**Crystals with the antifluorite structure: elastic constant C44, volume per atom and elastic constant C12 from calculations**

What you see in the table are the elastic constant C44, volume per atom and elastic constant C12 of 16 crystals with the antifluorite structure, calculated with r2SCAN using the unnamed code.

```
crystal,C44 (GPa),volume per atom (Å³),C12 (GPa)
Mg2C,60.88,13.29,-3
Be2C,211.01,6.72,7
Rb2O,4.99,25.61,10
Ca2Ge,21.78,30.75,13
K2O,9.91,21.48,15
Mg2Ge,48.43,21.51,22
Mg2Si,50.26,21.22,23
Mg2Sn,39.50,25.76,25
In2Cd,7.01,27.04,38
Cd2Ge,16.48,23.20,48
Zn2Ge,29.13,17.66,65
Ga2Au,26.24,19.01,78
In2Pt,33.16,21.89,88
Al2Pt,50.40,17.13,117
Co2P,96.37,11.09,129
Ir2Sb,64.91,18.18,164
```

If you sort by elastic constant C44, the volume per atom tends to drop as you go along. It is a tendency, not a strict rule. Not every pair fits. For Mg2Sn the elastic constant C44 is 39.50 GPa and for K2O it is 9.91 GPa, so Mg2Sn is ahead there. Its volume per atom, however, is larger: 25.76 Å³ for Mg2Sn, 21.48 Å³ for K2O. Going down a group gives a clean trend here: Mg2C 13.29 Å³, Mg2Si 21.22 Å³, Mg2Ge 21.51 Å³, Mg2Sn 25.76 Å³. The volume per atom goes up each time.